Crystals that contain sulfur: calculated band gap, density and volume per atom

The band gap, density and volume per atom of 10 crystals that contain sulfur are listed below. They were computed with VASP 6.6.1, using r2SCAN. The mean atomic mass depends only on the formula, not on the calculations.

```
crystal      structure  band gap (eV)  mean atomic mass (u)  density (g/cm³)  volume per atom (Å³)
Ni3S2              R32            0.0                 48.04              6.1                 13.12
Ti5Se2S2          C2/m            0.0                 51.27              4.9                 17.28
Zn8Se5S3           R3m            1.9                 63.38              4.9                 21.50
AlCuTeS            P-4            1.6                 62.55              4.6                 22.60
TlSbS3            Pnma            0.0                 84.46              5.6                 24.91
Zn3CdTe2S2        Cmm2            1.2                 78.48              5.2                 25.27
AlAgTeS             Cc            1.9                 73.63              4.8                 25.55
TlAgS2           I-42d            0.0                 94.09              6.1                 25.68
Ca4Te3S          Pm-3m            2.1                 71.90              3.9                 30.45
Hg3Pb5Se4S4        R3m            0.0                130.12              6.5                 33.32
```

As a tendency, the density is lower in crystals whose band gap is larger. This does not hold for every pair. Zn8Se5S3 and AlCuTeS go against this tendency. The band gap of Zn8Se5S3 is larger, 1.9 eV against 1.6 eV. Yet its density is higher, 4.9 g/cm³ against 4.6 g/cm³. The 4 crystals that contain tellurium have a mean density of 4.6 g/cm³. For the others, the mean is 5.7 g/cm³. These results say nothing about whether each crystal can be made. Some have so far only been described on paper.